## Films that contain sulfur: electron affinity and minimum direct gap

The table lists electron affinity and minimum direct gap for 10 films that contain sulfur, all calculated with r2SCAN+D4 in VASP. The crystal structures were relaxed beforehand with another method, r2SCAN.

\begin{tabular}{lrrrr}
\hline
crystal & crystal structure & film & electron affinity (eV) & minimum direct gap (eV) \\
\hline
SrSO3(010) & P2\_1/m & 10.5 Å & 1.486 & 4.5 \\
LaSO(110) & Cmce & 10.7 Å & 1.599 & 2.3 \\
NaHS(010) & P2\_1/m & 9.0 Å & 1.817 & 3.9 \\
ZnS(110) & zinc blende & 11.4 Å & 3.388 & 2.9 \\
ZnCd2SeS2(100) & I-4m2 & 4.1 Å & 3.529 & 2.4 \\
KAgSb2S4(100) & C2 & 17.1 Å & 3.621 & 1.5 \\
MgCdS2(11-20) & R3m & 8.1 Å & 3.635 & 2.9 \\
MgS2(11-20) & R-3m & 3.9 Å & 3.788 & 2.3 \\
Hg2TeS(11-20) & R3m & 8.8 Å & 4.401 & 1.0 \\
HgS(10-10) & wurtzite & 14.4 Å & 5.197 & 0.5 \\
\hline
\end{tabular}

Crystals with a larger minimum direct gap mostly have a smaller electron affinity, though not without exceptions. Against the trend, the electron affinity of MgCdS2(11-20) (3.635 eV) is larger than that of LaSO(110) (1.599 eV), even though the minimum direct gap of MgCdS2(11-20) is larger, 2.9 eV against 2.3 eV.